## Calculated Debye temperature and elastic constant C33 of crystals of space group R-3m

Each of the 9 crystals of space group R-3m in the table was calculated with PET-OMat-S in UPET 0.3.1, and the rows give the resulting Debye temperature and elastic constant C33.

```
crystal     elastic Debye temperature (K)  C33 (GPa)
Ga4As3                                125         62
VAgTe2                                126         85
Y2BiSb                                216         76
ScTlS2                                263         98
AlCoAg2                               265        168
Mg3ZnSe4                              311        114
FeNi4S8                               328         69
Ni4Pt                                 409        362
Zr2Hf2TiN5                            567        401
```

In most pairs of crystals, the one with the higher Debye temperature also has the higher elastic constant C33. Compare FeNi4S8 with ScTlS2: although FeNi4S8 has the higher Debye temperature, 328 K as opposed to 263 K, its elastic constant C33 (69 GPa) is lower than that of ScTlS2 (98 GPa).